### Calculated defect formation energy and maximum shift of a host atom of point defects in crystals that contain silicon

Listed below are 12 point defects in crystals that contain silicon with their defect formation energy and maximum shift of a host atom. All values were computed with MACE-MPA-0 using MACE 0.3.16.

| crystal | crystal structure | defect | defect formation energy (eV) | max. shift of a host atom (Å) |
|---|---|---|---|---|
| SrAg2Si2 | I4/mmm | Ag-on-Si antisite, cell of 25 atoms | 0.600 | 0.199 |
| Na2MgSiO4 | Pc | Na vacancy (site 2 of 2), cell of 31 atoms | 3.303 | 0.289 |
| Si2GeN4 | P2_1/m | O interstitial, cell of 29 atoms | 1.823 | 0.193 |
| Si5Ge3 | Cm | Ge vacancy (next to 1 Ge and 3 Si), cell of 31 atoms | 2.571 | 0.488 |
| Co3NiSi8 | I4/mmm | Ni-on-Co antisite (site 1 of 2), cell of 24 atoms | 0.342 | 0.034 |
| Si3Ge2 | Imm2 | Si vacancy (site 3 of 6), cell of 29 atoms | 2.424 | 0.335 |
| Si3Ge3Sn2 | Pm | Ge-on-Si antisite (next to 1 Ge and 3 Sn), cell of 32 atoms | -0.152 | 0.056 |
| Si7Ge | Cm | Si-on-Ge antisite, cell of 32 atoms | -0.052 | 0.051 |
| Si6Ge5Sn | P3m1 | Sn interstitial, cell of 37 atoms | 2.209 | 2.427 |
| Y2Si2O7 | C2/m | O interstitial, cell of 34 atoms | 1.232 | 0.439 |
| TiSi | Cmmm | H interstitial, cell of 33 atoms | 0.370 | 0.399 |
| Ni6Pt2Si3Ge | Pm | Ni vacancy (site 1 of 6), cell of 23 atoms | 0.837 | 0.118 |

- The defect formation energy ranges from -0.152 eV for the Ge-on-Si antisite in Si3Ge3Sn2 to 3.303 eV for the Na vacancy in Na2MgSiO4.
- A higher defect formation energy generally goes with a larger maximum shift of a host atom.
- An exception is the O interstitial in Si2GeN4. With a higher defect formation energy than the H interstitial in TiSi (1.823 eV and 0.370 eV), it has the smaller maximum shift of a host atom (0.193 Å and 0.399 Å).
- Another case concerns the Na vacancy in Na2MgSiO4 and the Sn interstitial in Si6Ge5Sn. The defect formation energy is higher for the Na vacancy in Na2MgSiO4 (3.303 eV versus 2.209 eV), and yet the maximum shift of a host atom of the Na vacancy in Na2MgSiO4 (0.289 Å) is smaller than that of the Sn interstitial in Si6Ge5Sn (2.427 Å).

The energies refer to neutral defects, with the pure elements as the source and sink of atoms.